The table lists the formation energy and volume per atom of 7 crystals of two elements. We calculate all values with PBEsol in VASP.

| crystal | formation energy (eV/atom) | volume per atom (Å³) |
|---|---|---|
| Si3Pb5 (R3m) | 0.4450 | 32.3 |
| Mn5S8 (C2/m) | -0.6452 | 14.5 |
| Cu7Pd (Pmm2) | -0.0197 | 11.8 |
| InAu (CsCl type) | -0.0982 | 20.1 |
| Ir3Ge (I4/mcm) | -0.1137 | 14.2 |
| Co6Cu (P-3m1) | 0.0333 | 10.5 |
| Rh3Se8 (R-3) | -0.4381 | 19.0 |

Si3Pb5 has the largest volume per atom in the table (32.3 Å³), and Co6Cu has the smallest volume per atom (10.5 Å³). For this set of crystals, knowing the volume per atom tells us little about the formation energy.